I ran PBE+U calculations in VASP for 12 crystals that contain zinc. The table gives their maximum atomic spin moment, volume per atom and formation energy.

```
crystal                 max. spin moment of an atom (μB)  volume per atom (Å³)  formation energy (eV/atom)
Zn2CoW2O8 (C2/c)                                    2.73                  11.8                       -1.88
ScZnCr3O8 (P6_3mc)                                  2.60                  11.2                       -2.43
K2Zn2CoO4 (C2/c)                                    2.64                  15.2                       -1.60
V2Zn2FeO8 (Cmce)                                    3.73                  11.8                       -2.07
Eu2ZnB6O12 (R-3)                                    6.74                  11.2                       -2.88
Zn2Cr3FeO8 (C2/m)                                   4.29                  10.9                       -2.14
Eu3Zn6Ge2 (Im-3m)                                   6.77                  21.4                       -0.26
MnZn2As2O9 (I4cm)                                   3.56                  14.9                       -1.62
GdZnCu4Au (Pnma)                                    6.92                  15.7                       -0.28
CsZnFeF6 (Imma)                                     4.42                  16.6                       -2.80
Gd5Zn3Au9Si4 (P-6)                                  6.92                  19.6                       -0.61
Na2Mn4Zn2O7 (P4_2/mnm)                              4.49                  13.8                       -1.79
```

For formation energy, Eu3Zn6Ge2 is at the top with -0.26 eV/atom. Eu2ZnB6O12 is at the bottom with -2.88 eV/atom. Crystals with a larger volume per atom mostly have a higher formation energy as well. It is a tendency, not a strict rule. Against this, CsZnFeF6 has a larger volume per atom than Zn2CoW2O8 (16.6 Å³ against 11.8 Å³). Its formation energy, -2.80 eV/atom, is lower than that of Zn2CoW2O8, -1.88 eV/atom.